# Crystals of space group Fm-3m that contain chlorine: density and lattice parameter a

For 13 crystals of space group Fm-3m that contain chlorine, I calculated the density and lattice parameter a with MACE-MPA-0, using MACE. The values are collected below. For clarity, the mean atomic mass is derived from the formula and is not a calculated result. These results say nothing about whether all the crystals can be made, and a number of them are purely hypothetical.

| crystal | density (g/cm³) | a (Å) | mean atomic mass (u) |
|---|---|---|---|
| NaSr2ClO6 | 4.5 | 7.864 | 33 |
| K2CuSbCl6 | 2.8 | 10.392 | 48 |
| Rb2ZrCl6 | 2.7 | 10.514 | 53 |
| Rb2MoCl6 | 2.9 | 10.365 | 53 |
| K2PtCl6 | 3.2 | 10.077 | 54 |
| K2CuPbCl6 | 3.2 | 10.478 | 56 |
| Cs2LiYCl6 | 3.2 | 10.652 | 57 |
| LiTlCl3 | 3.1 | 11.070 | 64 |
| Rb2PtCl6 | 3.5 | 10.363 | 64 |
| Cs2InAgCl6 | 3.8 | 10.698 | 70 |
| Cs2AgSbCl6 | 3.6 | 10.901 | 71 |
| Cs2PtCl6 | 3.7 | 10.697 | 75 |
| Cs3TlCl6 | 3.4 | 11.724 | 82 |

The lattice parameter a and the mean atomic mass broadly rise together. Crystals with a larger lattice parameter a mostly also have a higher mean atomic mass. An exception is Rb2ZrCl6: its lattice parameter a (10.514 Å) is larger than that of Rb2PtCl6 (10.363 Å), yet its mean atomic mass (53 u) is lower than that of Rb2PtCl6 (64 u).

The same departure from the tendency appears for K2CuSbCl6 and K2PtCl6. Although K2CuSbCl6 has the larger lattice parameter a of the two (10.392 Å versus 10.077 Å), its mean atomic mass is lower: 48 u against 54 u. Going down the group in the series K2PtCl6 10.077 Å, Rb2PtCl6 10.363 Å, Cs2PtCl6 10.697 Å, the lattice parameter a increases at every step. For the 5 crystals that contain caesium, the lattice parameter a averages 10.934 Å. The remaining crystals average 10.140 Å. The lattice parameter a ranges from 7.864 Å for NaSr2ClO6 to 11.724 Å for Cs3TlCl6.